For 15 crystals that contain nitrogen we now have elastic constant C12, transverse speed of sound, volume per atom and elastic constant C33, calculated at the MACE-MPA-0 level in MACE 0.3.16. They are all in the table.

\begin{tabular}{lrrrr}
\hline
crystal & C12 (GPa) & transverse speed of sound (km/s) & volume per atom (Å³) & C33 (GPa) \\
\hline
TaW5N6 (P3m1) & 191.86 & 1.91 & 11.9 & 192 \\
ZrMoSiN (R3m) & 91.77 & 2.32 & 14.4 & 81 \\
CdSnN2 (R3m) & 97.32 & 2.38 & 16.3 & 211 \\
ScGa3In2N6 (P31m) & 69.71 & 3.05 & 13.6 & 254 \\
NbCr2WN2 (P4mm) & 239.36 & 3.07 & 11.0 & 309 \\
ZrHfVN3 (I4mm) & 173.53 & 3.52 & 11.1 & 413 \\
ZrMoCN (P3m1) & 138.57 & 3.63 & 11.6 & 506 \\
ZrCrSiN3 (P3m1) & 182.32 & 3.66 & 9.6 & 300 \\
TaNb4CN4 (P3m1) & 261.43 & 3.86 & 11.1 & 661 \\
HfNbCN (P4/mmm) & 249.79 & 3.93 & 11.5 & 561 \\
AlGa2N3 (P-3m1) & 127.84 & 4.51 & 9.3 & 485 \\
ZrTi5CrN7 (I4mm) & 183.34 & 4.65 & 10.0 & 405 \\
Sc2GaN3 (P-3m1) & 130.07 & 4.72 & 10.9 & 406 \\
CrMo2N3 (P-3m1) & 277.02 & 4.80 & 9.5 & 765 \\
NbAlN2 (R-3m) & 194.45 & 4.92 & 9.7 & 565 \\
\hline
\end{tabular}

There is a general tendency for a higher transverse speed of sound to come with a smaller volume per atom. Not every pair follows it. For HfNbCN the transverse speed of sound is 3.93 km/s and for NbCr2WN2 it is 3.07 km/s, but the volume per atom of HfNbCN (11.5 Å³) is larger than that of NbCr2WN2 (11.0 Å³). The transverse speed of sound runs from 1.91 km/s for TaW5N6 up to 4.92 km/s for NbAlN2.